## On the densities of crystals of space group P4/mmm that contain hydrogen

This table holds calculated densities for 7 crystals of space group P4/mmm that contain hydrogen, obtained with r2SCAN+rVV10 in VASP. The mean atomic mass came from the formula, not from the calculations.

```
crystal  density (g/cm³)  mean atomic mass (u)
MgBH5                1.6                  5.74
CaSiH6               2.2                  9.28
ScAlH6               2.5                  9.75
SrSiH6               3.2                 15.22
GaPdH5               5.2                 25.88
GaCdH5               5.3                 26.74
BaTeH6               4.8                 33.87
```

As a tendency, crystals with a higher density also showed a higher mean atomic mass. A counterexample was GaPdH5 compared with BaTeH6. Its density of 5.2 g/cm³ exceeded the 4.8 g/cm³ of BaTeH6, but its mean atomic mass of 25.88 u was lower than the 33.87 u of BaTeH6. The lower density of BaTeH6 came from the room its atoms occupied: 11.63 Å³ per atom, compared with 8.20 Å³ for GaPdH5. This outweighed their greater mass. Of all entries, the density was highest for GaCdH5 (5.3 g/cm³) and lowest for MgBH5 (1.6 g/cm³).